# Band gap and ionisation energy of films with (11-20) faces

Here we report the band gap and ionisation energy for 10 films with (11-20) faces, all calculated with r2SCAN using VASP.

```
crystal            crystal structure             film  band gap (eV)  ionisation energy (eV)
GaInBiAs(11-20)                  R3m           13.2 Å           0.48                    4.55
Si3Ge(11-20)                     R3m  3.9 Å, H-capped           2.40                    5.21
AlAs(11-20)                 wurtzite           14.0 Å           1.83                    5.63
PbTe(11-20)                NiAs type           11.2 Å           0.18                    4.46
Al3GaInP5(11-20)                 R3m            5.9 Å           0.81                    5.73
Ga2In2AsN3(11-20)                R3m            8.9 Å           0.20                    4.84
Ga2In3As5(11-20)                 R3m            8.4 Å           1.30                    5.18
La2SO2(11-20)                  P-3m1            6.0 Å           2.67                    4.13
CaCN2(11-20)                    R-3m            7.4 Å           3.43                    4.72
LiNbO2(11-20)               P6_3/mmc            7.2 Å           0.55                    3.04
```

LiNbO2(11-20) shows the lowest ionisation energy (3.04 eV), while Al3GaInP5(11-20) shows the highest (5.73 eV). The band gap and the ionisation energy show no clear relation in this table.